Density and lattice parameter c of crystals of space group I4_1/a: calculated values

We calculated the density and lattice parameter c of 10 crystals of space group I4_1/a using PBE as implemented in CP2K 2026.2. The table below collects the values.

```
crystal	density (g/cm³)	c (Å)
SrWO4	6.05	12.2108
MoPbO4	6.46	12.4170
BaTeO4	5.06	12.8827
YVO4	4.67	11.3209
HfGeO4	8.28	10.5956
CaWO4	5.87	11.5674
NiCu2O4	5.88	10.3055
BaWO4	6.13	12.8793
ZrTiO4	5.08	10.6116
HfSnSe4	6.71	14.0085
```

Across these crystals, the lattice parameter c and the density appeared to vary independently. Along the series CaWO4 5.87 g/cm³, SrWO4 6.05 g/cm³, BaWO4 6.13 g/cm³, in which one element moved down a group of the periodic table, the density rose at every step.